Oxygen vacancies: maximum shift of a host atom, density of states near the Fermi level and outward shift of the neighbours

The table lists the maximum shift of a host atom, density of states near the Fermi level and outward shift of the neighbours of 15 oxygen vacancies, all calculated with PBEsol in VASP.

| crystal | crystal structure | defect | max. shift of a host atom (Å) | DOS within 0.4 eV of the Fermi level (states/eV per atom) | mean outward shift of neighbours (Å) |
|---|---|---|---|---|---|
| Zr4Al2CO | P-3m1 | O vacancy, cell of 31 atoms | 0.027 | 0.530 | 0.01 |
| BaSrNb2O6 | P4/mmm | O vacancy (site 2 of 2), cell of 29 atoms | 0.066 | 0.311 | -0.02 |
| Sr2TiTaO6 | P4/mmm | O vacancy (next to 2 Ti), cell of 29 atoms | 0.076 | 0.287 | 0.03 |
| MnO | rock salt | O vacancy, cell of 31 atoms | 0.086 | 0.560 | -0.09 |
| CaIrO3 | Cmcm | O vacancy (5-fold site), cell of 29 atoms | 0.115 | 0.507 | -0.09 |
| CaCuO2 | P4/mmm | O vacancy, cell of 31 atoms | 0.134 | 0.172 | -0.05 |
| Sr2TiNbO6 | P4/mmm | O vacancy (next to 1 Nb and 1 Ti), cell of 29 atoms | 0.137 | 0.305 | -0.01 |
| LiInO | P4/mmm | O vacancy, −1.5% biaxial strain in the (001) plane, cell of 23 atoms | 0.186 | 0.173 | 0.15 |
| TaWO4 | Cmmm | O vacancy (next to 1 Ta and 2 W), cell of 23 atoms | 0.207 | 0.333 | -0.14 |
| Hf2NbVO8 | Cmm2 | O vacancy (site 2 of 4), cell of 23 atoms | 0.212 | 0.356 | 0.12 |
| MgTi4O8 | R-3m | O vacancy (3-fold site), cell of 25 atoms | 0.253 | 0.460 | 0.14 |
| TiVO4 | Cmmm | O vacancy (next to 2 Ti and 1 V), cell of 23 atoms | 0.301 | 0.482 | 0.27 |
| TiIrO4 | P-42_1m | O vacancy (next to 1 Ir and 2 Ti), cell of 23 atoms | 0.327 | 0.373 | 0.21 |
| ZrHfNb2O8 | I-42m | O vacancy (4-fold site), cell of 23 atoms | 0.419 | 0.335 | -0.42 |
| CsW3O9 | P6/mmm | O vacancy (4-fold site), cell of 25 atoms | 0.822 | 0.174 | 0.46 |

Of the crystals in the table, the O vacancy in MnO had the highest density of states near the Fermi level, at 0.560 states/eV per atom, and the O vacancy in CaCuO2 the lowest, at 0.172 states/eV per atom. The outward shift of the neighbours and the density of states near the Fermi level appeared unrelated across the table.